## Computed density, minimum optical phonon frequency, elastic constant C11 and bulk modulus for crystals of three elements

The table lists the density, minimum optical phonon frequency, elastic constant C11 and bulk modulus of 8 crystals of three elements, calculated with PET-OMAD-S in UPET.

| crystal | density (g/cm³) | min. optical phonon at Γ (cm⁻¹) | C11 (GPa) | bulk modulus (GPa) |
|---|---|---|---|---|
| AlIn3As4 (I-42m) | 5.20 | 52 | 79 | 56.31 |
| Ag2W3O9 (P-3m1) | 8.73 | 65 | 355 | 234.83 |
| CaPd2P2 (I4/mmm) | 6.42 | 78 | 185 | 119.63 |
| Al2AsP (I-42d) | 3.07 | 99 | 110 | 75.84 |
| AlInPt (half-Heusler) | 9.57 | 163 | 150 | 112.91 |
| SrPt2Si (P6_222) | 10.59 | 38 | 177 | 125.57 |
| Ga2In5Sb7 (R3m) | 5.65 | 21 | 74 | 42.31 |
| KNbO3 (R3m) | 4.65 | 174 | 221 | 123.15 |

The elastic constant C11 mostly rose with the bulk modulus across the table. An exception appeared between SrPt2Si and CaPd2P2. The bulk modulus was 125.57 GPa for SrPt2Si and 119.63 GPa for CaPd2P2, but the elastic constant C11 was 177 GPa and 185 GPa, so the elastic constant C11 of SrPt2Si was lower. The elastic constant C11 was highest for Ag2W3O9, with 355 GPa, and lowest for Ga2In5Sb7, with 74 GPa. Averaged over the 3 crystals that contain indium, the elastic constant C11 was 101 GPa, against 210 GPa for the rest.